The table below lists the ionisation energy, surface energy, band gap and electron affinity of 17 films that contain nitrogen. All values were calculated with r2SCAN in VASP.

\begin{tabular}{lrrrrrr}
\hline
crystal & crystal structure & film & ionisation energy (eV) & surface energy (J/m²) & band gap (eV) & electron affinity (eV) \\
\hline
ScAlN2(010) & Pna2\_1 & 6.8 Å & 4.75 & 1.9 & 3.0 & 1.802 \\
CuSi2N3(110) & Cmc2\_1 & 14.2 Å & 4.57 & 1.7 & 2.3 & 2.223 \\
AlBN2(11-20) & R3m & 5.7 Å & 5.50 & 0.9 & 3.2 & 2.330 \\
YN(001) & rock salt & 9.7 Å & 3.29 & 1.1 & 0.7 & 2.600 \\
AlN(110) & zinc blende & 7.8 Å & 5.63 & 2.6 & 2.8 & 2.791 \\
Si2N2O(110) & Cmc2\_1 & 4.7 Å & 7.00 & 2.0 & 4.0 & 3.047 \\
Al4PN3(11-20) & P3m1 & 8.2 Å & 4.61 & 1.0 & 1.4 & 3.188 \\
AlBPN(11-20) & P3m1 & 9.5 Å & 5.17 & 1.4 & 1.9 & 3.246 \\
TaNO(110) & P2\_1/c & 10.5 Å & 5.53 & 1.9 & 2.1 & 3.404 \\
Al2In2P3N(11-20) & P3m1 & 3.8 Å & 5.79 & 0.6 & 2.4 & 3.410 \\
MgMoN2(11-20) & P6\_3/mmc & 7.2 Å & 3.65 & 3.3 & 0.2 & 3.429 \\
ScAlIn2N4(010) & Cm & 8.5 Å & 4.96 & 1.6 & 1.5 & 3.481 \\
InAlN2(010) & Pna2\_1 & 13.3 Å & 5.69 & 2.0 & 1.7 & 3.996 \\
ScInN2(010) & C2/m & 8.1 Å & 4.25 & 2.4 & 0.2 & 4.076 \\
B2PN(11-20) & R3m & 5.8 Å & 5.55 & -0.1 & 1.5 & 4.084 \\
Ga2AsN(11-20) & P3m1 & 5.4 Å & 5.28 & 0.4 & 0.8 & 4.448 \\
BN(110) & zinc blende & 3.8 Å & 6.45 & 3.2 & 1.1 & 5.385 \\
\hline
\end{tabular}

Of the crystals in the table, MgMoN2(11-20) has the highest surface energy, 3.3 J/m², and B2PN(11-20) has the lowest, -0.1 J/m². If we compare surface energy and band gap, no consistent pattern emerges in this set. Averaged over the 4 crystals that contain phosphorus, the surface energy comes to 0.7 J/m², compared with 1.9 J/m² for the others.